Overview of density and formation energy for crystals of space group P3m1

You'll find 9 crystals of space group P3m1 listed below together with their density and formation energy, each calculated with PBEsol using Quantum ESPRESSO 7.5.

\begin{tabular}{lrr}
\hline
crystal & density (g/cm³) & formation energy (eV/atom) \\
\hline
CoNiRuSi6 & 5.351 & -0.46 \\
AlGaIn2P4 & 4.113 & -0.31 \\
Al5BP2N4 & 3.014 & -0.95 \\
Nb2Mo2CN3 & 8.711 & -0.81 \\
Cd3Te2S & 5.572 & -0.41 \\
ZnPbPN & 7.015 & 0.32 \\
Ge11Sn & 5.339 & 0.02 \\
GeSn2C & 6.171 & 0.64 \\
In3NiPd & 9.173 & -0.34 \\
\hline
\end{tabular}

GeSn2C has the highest formation energy in the table, at 0.64 eV/atom, and Al5BP2N4 the lowest, at −0.95 eV/atom. The formation energy and the density seem to vary quite independently of each other in these crystals.